Below are the Fermi velocity, maximum atomic spin moment and degree of spin polarisation near the Fermi level of 14 crystals with the half-Heusler structure. All values come from r2SCAN calculations run in GPAW 26.7.0.

| crystal | mean Fermi velocity (×10⁵ m/s) | max. spin moment of an atom (μB) | degree of spin polarisation (%) |
|---|---|---|---|
| MnAuSb | 5.57 | 4.29 | 11 |
| MnPtSb | 8.17 | 4.03 | 45 |
| TiCuMo | 2.28 | 1.42 | 53 |
| PdMoSi | 1.92 | 1.69 | 94 |
| AlCoCu | 2.62 | 1.59 | 67 |
| VNiSi | 1.45 | 0.94 | 96 |
| HfCoSi | 2.30 | 0.59 | 67 |
| NiMoSi | 1.73 | 1.34 | 36 |
| TiVSi | 3.17 | 2.53 | 5 |
| AlCoNi | 2.17 | 1.84 | 72 |
| CoNiSi | 2.68 | 1.73 | 64 |
| NiCuPt | 2.32 | 0.92 | 74 |
| AlCoAg | 3.85 | 1.93 | 60 |
| CuClF | 0.84 | 0.59 | 100 |

The maximum atomic spin moment and the Fermi velocity mostly move together here. A crystal with a larger maximum atomic spin moment usually also has a higher Fermi velocity. One exception is PdMoSi compared with NiCuPt: PdMoSi has the larger maximum atomic spin moment of the two (1.69 μB against 0.92 μB), yet its Fermi velocity is lower (1.92 ×10⁵ m/s against 2.32 ×10⁵ m/s).